# Band gap and effective hole mass for a set of crystals of four elements

Listed below are the calculated band gap and effective hole mass of 11 crystals of four elements. The calculations were done with mBJ in VASP. The crystal structures used here had been relaxed beforehand with r2SCAN.

| crystal | structure | band gap (eV) | hole mass (mₑ) |
|---|---|---|---|
| AlIn3As2P2 | Cmm2 | 1.501 | 0.3 |
| Sr3Zr2PbO9 | P4/mmm | 1.817 | 0.6 |
| Sr2Ca2As2O | I4/mmm | 1.854 | 0.5 |
| MgZn5Cd2O8 | Pm | 2.163 | 1.1 |
| Cs2AgBiCl6 | Fm-3m | 2.678 | 0.5 |
| Zr2HfSiO8 | Pmmm | 2.870 | 3.2 |
| ZrSnPb2O6 | P4mm | 3.353 | 1.0 |
| YScNb2O8 | P2 | 4.282 | 2.2 |
| Y2TaNbO8 | P2 | 4.339 | 2.2 |
| Sr2ZrHfO6 | Fm-3m | 4.715 | 1.5 |
| KAlSiO4 | P6_3 | 7.581 | 2.5 |

Looking down the table, one sees that the effective hole mass mostly follows the band gap: crystals with a larger band gap usually have a larger effective hole mass. The trend does not hold for Sr2ZrHfO6 and Zr2HfSiO8. Although Sr2ZrHfO6 has the larger band gap of the two (4.715 eV against 2.870 eV), its effective hole mass is smaller than that of Zr2HfSiO8 (1.5 mₑ against 3.2 mₑ).